## Calculated defect formation energy, maximum shift of a host atom and outward shift of the neighbours of point defects in crystals that contain palladium

The table lists the defect formation energy, maximum shift of a host atom and outward shift of the neighbours of 12 point defects in crystals that contain palladium. All values were calculated with PET-MAD-S 1.6 in UPET.

| crystal | crystal structure | defect | defect formation energy (eV) | max. shift of a host atom (Å) | mean outward shift of neighbours (Å) |
|---|---|---|---|---|---|
| Rb2AgPdF6 | I4/mmm | F vacancy, cell of 29 atoms | 3.03 | 0.280 | −0.20 |
| Al2AgPd | Heusler | Ag vacancy, cell of 31 atoms | −0.40 | 0.155 | −0.16 |
| AuPd2 | Immm | Au vacancy, cell of 26 atoms | 1.60 | 0.090 | −0.05 |
| TlPd5As | P4/mmm | Tl vacancy, cell of 27 atoms | 2.46 | 0.058 | −0.04 |
| LaPd2Sb2 | P4/nmm | Sb vacancy (4-fold site), cell of 29 atoms | 1.16 | 0.159 | 0.00 |
| PdPt | P4/mmm | Pd-on-Pt antisite, −0.5% biaxial strain in the (001) plane, cell of 32 atoms | −0.12 | 0.016 | 0.00 |
| PdS | P4_2/m | Pd vacancy (site 1 of 3), cell of 31 atoms | 2.34 | 0.066 | 0.01 |
| PdPtSi2 | Pmc2_1 | Si-on-Pd antisite, −2% biaxial strain in the (001) plane, cell of 32 atoms | 2.70 | 0.111 | 0.01 |
| Pd5PtSi2Ge | Pm | Ge-on-Pd antisite (site 5 of 5), cell of 27 atoms | 1.84 | 0.314 | 0.02 |
| PdSe2 | Pa-3 | Pd-on-Se antisite, cell of 24 atoms | 0.49 | 0.177 | 0.03 |
| Li2AlPd | F-43m | Li-on-Pd antisite, cell of 32 atoms | 1.85 | 0.151 | 0.09 |
| SrPd2AsP | I4mm | As-on-P antisite, cell of 25 atoms | 0.13 | 0.148 | 0.14 |

Knowing the outward shift of the neighbours of a crystal in this table says little about its defect formation energy. The defect energies assume exchange of atoms with the pure elements. The defects themselves are neutral.